Using PBE in the unnamed code, we computed the maximum shift of a host atom, outward shift of the neighbours and density of states near the Fermi level of 9 point defects in crystals that contain nitrogen. The table summarizes these results.

```
crystal	crystal structure	defect	max. shift of a host atom (Å)	mean outward shift of neighbours (Å)	DOS within 0.4 eV of the Fermi level (states/eV per atom)
WMoN2	P6_3/mmc	Mo-on-W antisite, +0.75% biaxial strain in the (0001) plane, cell of 32 atoms	0.01	0.01	0.4
Hf4CN3	Pm-3m	N-on-C antisite, cell of 32 atoms	0.03	0.03	0.3
Nb2CN	Imm2	N vacancy, cell of 31 atoms	0.05	0.04	0.5
Zr6HfC2N5	Cm	N vacancy (site 5 of 5), cell of 27 atoms	0.08	0.07	0.3
ZrNbN2	P-6m2	Zr vacancy, cell of 35 atoms	0.08	0.07	0.3
ZrN	rock salt	Zr vacancy, cell of 53 atoms	0.08	0.08	0.3
Zr7HfN8	C2/m	Zr vacancy (site 1 of 4), cell of 31 atoms	0.14	0.09	0.3
HfTi2N3	P2/m	Ti vacancy (site 1 of 3), cell of 23 atoms	0.13	0.11	0.3
Zr3CN	R3c	Zr vacancy, cell of 29 atoms	0.25	0.16	0.6
```

Among these crystals, the maximum shift of a host atom is largest for the Zr vacancy in Zr3CN (0.25 Å). It is smallest for the Mo-on-W antisite in WMoN2 (0.01 Å). Crystals with a larger outward shift of the neighbours tend to have a larger maximum shift of a host atom. The trend is not strict.

Compare the Ti vacancy in HfTi2N3 with the Zr vacancy in Zr7HfN8. The outward shift of the neighbours is larger for the Ti vacancy in HfTi2N3 (0.11 Å against 0.09 Å). The maximum shift of a host atom is smaller for the Ti vacancy in HfTi2N3 (0.13 Å against 0.14 Å). We separate the 5 crystals that contain zirconium from the rest. Their mean maximum shift of a host atom is 0.13 Å, against 0.06 Å for the others.